What follows is a table of shear modulus, bulk modulus and maximum zone-centre phonon frequency without LO shift for 9 crystals that contain oxygen, computed with VASP at the PBEsol level.

| crystal | structure | shear modulus (GPa) | bulk modulus (GPa) | max. phonon at Γ, no LO shift (cm⁻¹) |
|---|---|---|---|---|
| ZrO2 | P4_2/nmc | 76.91 | 191 | 641.43 |
| LaNbSi2O8 | I-4m2 | 67.76 | 186 | 1031.15 |
| ScTaO4 | I-4m2 | 55.40 | 177 | 676.37 |
| NbTlO4 | Cmmm | 53.07 | 155 | 735.29 |
| AlGaIn2O4 | P-3m1 | 84.82 | 153 | 697.37 |
| ZrSO | P2_13 | 54.61 | 144 | 584.18 |
| Sc2InCuO4 | P-6m2 | 52.01 | 134 | 712.49 |
| MgO | zinc blende | 45.95 | 122 | 499.68 |
| Cs2Sn2O3 | R-3m | 18.22 | 25 | 646.57 |

The bulk modulus is highest for ZrO2, with 191 GPa, and lowest for Cs2Sn2O3, with 25 GPa. In general, the shear modulus follows the bulk modulus: where the bulk modulus is higher, the shear modulus is usually higher too. Set against AlGaIn2O4, LaNbSi2O8 breaks the pattern: with 186 GPa its bulk modulus is higher than the 153 GPa of AlGaIn2O4, but with 67.76 GPa its shear modulus is lower than the 84.82 GPa of AlGaIn2O4. A close match in bulk modulus does not imply a close match in shear modulus, as the comparison of NbTlO4 and AlGaIn2O4 shows: their bulk moduli are 155 GPa and 153 GPa, their shear moduli 53.07 GPa and 84.82 GPa.